### Comparing density of states near the Fermi level, change in volume per atom and distance to the site's neighbours among point defects in crystals that contain niobium

Below, 8 point defects in crystals that contain niobium are compared by their density of states near the Fermi level, change in volume per atom and distance to the site's neighbours, each calculated with HSE06 as implemented in the unnamed code.

```
crystal,crystal structure,defect,DOS within 0.4 eV of the Fermi level (states/eV per atom),change in volume (%),mean distance to neighbours (Å)
NbO,Pm-3m,16.7% W,0.33,-1.27,2.057
NbRu3,Cu3Au type,4.17% Co,0.83,-0.70,2.689
NbAlRu2,Heusler,"Ge-doped, cell of 32 atoms",0.19,-0.21,2.651
Nb3Si,Pm-3n,"As-doped, cell of 32 atoms",0.83,0.18,2.863
Nb2AlC,P6_3/mmc,5.56% Sn,0.29,0.49,3.025
Nb,bcc,"Lu-doped, cell of 32 atoms",1.15,1.45,2.967
Nb5Si3,P6_3/mcm,"Sb-doped, cell of 32 atoms",0.41,1.67,2.883
NbAl3,I4/mmm,6.67% In,0.13,2.02,2.884
```

Of all entries, NbAl3 with 6.67% In shows the largest change in volume per atom, 2.02 %, and NbO with 16.7% W the smallest, -1.27 %. Looking down the table, the crystals with a larger change in volume per atom mostly show a larger distance to the site's neighbours as well. Still, there are departures from the trend, such as Sb-doped Nb5Si3 and Nb2AlC with 5.56% Sn. Here Sb-doped Nb5Si3 has the larger change in volume per atom, at 1.67 % against 0.49 %, while its distance to the site's neighbours is smaller, at 2.883 Å against 3.025 Å.